Computed distance to the site's neighbours and change in volume per atom for a set of point defects in crystals that contain germanium

Listed: distance to the site's neighbours and change in volume per atom of 19 point defects in crystals that contain germanium. All values were calculated with SevenNet-l3i5 in SevenNet 0.13.0.

```
crystal     crystal structure                                             defect  mean distance to neighbours (Å)  change in volume (%)
SiGeSn2O8                Cmmm                         Al-doped, cell of 24 atoms                             1.95                -3.745
Ge2SiN4                P2_1/m                          B-doped, cell of 28 atoms                             1.62                -3.512
Si3Ge3Sn2                  Cm                                             25% Ga                             2.49                -2.464
Si3Ge5Sn2                 R3m                                             25% Ga                             2.48                -1.949
Ge5Sn3                     Pm                                           8.33% Ga                             2.52                -1.392
Hf3Ge2                 P4/mbm                         Mo-doped, cell of 30 atoms                             2.72                -1.192
Si9Ge                      Cm                         Co-doped, cell of 30 atoms                             2.18                -0.873
Ge3Sn                  P6_3mc                                           4.17% Ga                             2.53                -0.394
Ti2Pt2SiGe                R3m                          P-doped, cell of 24 atoms                             2.57                -0.007
Si5GeN8                    Pm                          O-doped, cell of 28 atoms                             1.83                 0.075
SiGe13                    R3m                                           7.69% Ga                             2.48                 0.142
FeNi4Ir2Ge               Pmmm  12.5% Cu, −0.5% biaxial strain in the (100) plane                             2.60                 0.340
SiGe              zinc blende                                           6.25% Au                             2.52                 0.446
Hf5GeN8                    Pm                                            6.25% C                             2.08                 0.497
Si3Ge2C                 I-4m2                          B-doped, cell of 30 atoms                             2.09                 0.500
Si7Ge9                   P3m1                         Sb-doped, cell of 48 atoms                             2.63                 1.184
MgGeP2                  I-42d                         Bi-doped, cell of 40 atoms                             2.81                 1.777
SiGe5N8                    Pm                         Sb-doped, cell of 28 atoms                             2.02                 2.671
ZrHfGe2O8                 I-4                         Bi-doped, cell of 24 atoms                             2.14                 5.899
```

- The change in volume per atom of Bi-doped ZrHfGe2O8, 5.899 %, is the largest change in volume per atom in the table. At the other end stands Al-doped SiGeSn2O8 with -3.745 %.
- In this set, the change in volume per atom and the distance to the site's neighbours appear unrelated.
- A mean change in volume per atom of -1.989 % is found for the 5 crystals that contain tin, against 0.568 % for the rest.